# Mean nearest-neighbour distance and surface energy of films with (001) faces

The table lists the mean nearest-neighbour distance and surface energy of 14 films with (001) faces. All values were calculated with MACE-MPA-0 in MACE.

```
crystal       crystal structure    film  mean nearest-neighbour distance (Å)  surface energy (J/m²)
PaC2(001)                I4/mmm  12.2 Å                                1.682                   1.87
ZrTi4N5(001)               Immm  22.7 Å                                2.099                   2.40
Ba2RuO4(001)             I4/mmm  20.4 Å                                2.248                   0.33
Ag2SO4(001)                Fddd   6.1 Å                                1.717                   0.25
KI(001)               rock salt   7.2 Å                                3.585                   0.09
Ta2WSi6(001)               C222   6.5 Å                                2.607                   2.06
Y(001)                      fcc   5.0 Å                                3.404                   0.92
Cu(001)                     fcc   5.4 Å                                2.544                   1.41
Au(001)                  I4/mmm   5.7 Å                                2.789                   1.04
InP(001)              rock salt   8.3 Å                                2.715                   0.29
PtSiS(001)                P2_13  11.7 Å                                2.259                   0.88
W(001)                      bcc  15.9 Å                                2.726                   4.06
ThSb(001)             rock salt  15.7 Å                                3.132                   0.67
Ga3Fe(001)             P4_2/mnm   9.7 Å                                2.404                   1.27
```

For these crystals, the mean nearest-neighbour distance and the surface energy appear unrelated. The largest mean nearest-neighbour distance in the table is that of KI(001). The smallest is that of PaC2(001).